**Table of shear modulus and density for crystals of three elements**

Calculated values of shear modulus and density are given for 11 crystals of three elements. All calculations were carried out in MACE 0.3.16 at the MACE-MPA-0 level.

```
crystal           shear modulus (GPa)  density (g/cm³)
TaAlN2 (P-3m1)                    151            10.01
Mg4ZnO5 (I4/mmm)                  101             4.13
CoPt2Si6 (Immm)                    30             7.48
Al2CoRu (I4/mmm)                  118             7.02
Al8Si3C3 (Cm)                      28             2.66
ZrVSe4 (Pc)                        19             5.85
Cs2PtI6 (Fm-3m)                     4             4.91
Ba4BiSb (Cmcm)                     12             5.46
W2Si3Ge (P4mm)                    178            10.45
YCoNi4 (Cmmm)                      70             7.71
Zr7HfN8 (C2/m)                    128             7.92
```

At the upper end of the range of density lies W2Si3Ge with 10.45 g/cm³. At the lower end lies Al8Si3C3 with 2.66 g/cm³. Crystals with a higher density tend to have a higher shear modulus as well. Against this tendency, the shear modulus of ZrVSe4 (19 GPa) is lower than that of Mg4ZnO5 (101 GPa), even though the density of ZrVSe4 (5.85 g/cm³) is higher than that of Mg4ZnO5 (4.13 g/cm³).